# Calculated minimum direct gap, mean nearest-neighbour distance and effective hole mass for crystals of four elements

The data set contains 10 crystals of four elements. For each, the minimum direct gap, mean nearest-neighbour distance and effective hole mass were calculated with PBEsol, using VASP.

```
crystal             minimum direct gap (eV)  mean nearest-neighbour distance (Å)  hole mass (mₑ)
Zn2InAgSe4 (I-42m)                      0.4                               2.4926           0.125
NaLaMg4Bi4 (P2/m)                       0.5                               2.9905           0.159
Sr3ScNbO7 (I4mm)                        0.6                               2.1100           1.520
Cu2B2Te3S (C2)                          0.8                               2.1479           0.214
MgCdSn2P4 (I-4)                         0.9                               2.5237           0.189
AuBiTe2O8 (P2)                          1.1                               1.9640           2.474
AlCdPS (R3m)                            1.8                               2.3646           0.334
HfGe2SnO6 (I4/m)                        1.9                               2.1176           0.874
CsSbP2O8 (P-3)                          3.3                               1.7061           2.318
Hf2SiGeO8 (I-4)                         4.7                               1.7863           1.408
```

A larger mean nearest-neighbour distance goes, for most of the crystals, with a smaller effective hole mass. The tendency does not hold for NaLaMg4Bi4 and Zn2InAgSe4. Although the mean nearest-neighbour distance of NaLaMg4Bi4 is larger (2.9905 Å compared with 2.4926 Å), its effective hole mass, 0.159 mₑ, is larger than that of Zn2InAgSe4, 0.125 mₑ.